I calculated the maximum zone-centre phonon frequency without LO shift and minimum optical phonon frequency for 14 crystals of space group F-43m with MACE-MPA-0, using MACE, and list the results below.

```
crystal	max. phonon at Γ, no LO shift (cm⁻¹)	min. optical phonon at Γ (cm⁻¹)
MnCoRuSi	302	214.6
MnCoOsSi	291	190.7
Ni2CuAg	210	142.5
TiAlNiCu	283	119.3
FeNi4CuS8	375	113.6
InCu2Ag	165	102.6
MgIn4CdO8	592	77.1
Ta4FeTe4Se4	225	56.1
CuRh2P2I2	305	42.1
HgSO4	1044	-118.6
BaSrTiPbO6	719	-127.0
KLaHfRuO6	777	-176.4
SrCaTaFeO6	781	-188.5
KLaZrBiO6	751	-258.9
```

Crystals with a higher maximum zone-centre phonon frequency without LO shift mostly have a lower minimum optical phonon frequency. MnCoRuSi goes against this. Its maximum zone-centre phonon frequency without LO shift is higher than that of InCu2Ag (302 cm⁻¹ against 165 cm⁻¹), yet its minimum optical phonon frequency is higher (214.6 cm⁻¹ against 102.6 cm⁻¹). The maximum zone-centre phonon frequency without LO shift ranges from 165 cm⁻¹ for InCu2Ag to 1044 cm⁻¹ for HgSO4. The phonon table uses negative numbers for imaginary frequencies. I read any such value as a sign that this form of the structure is not stable.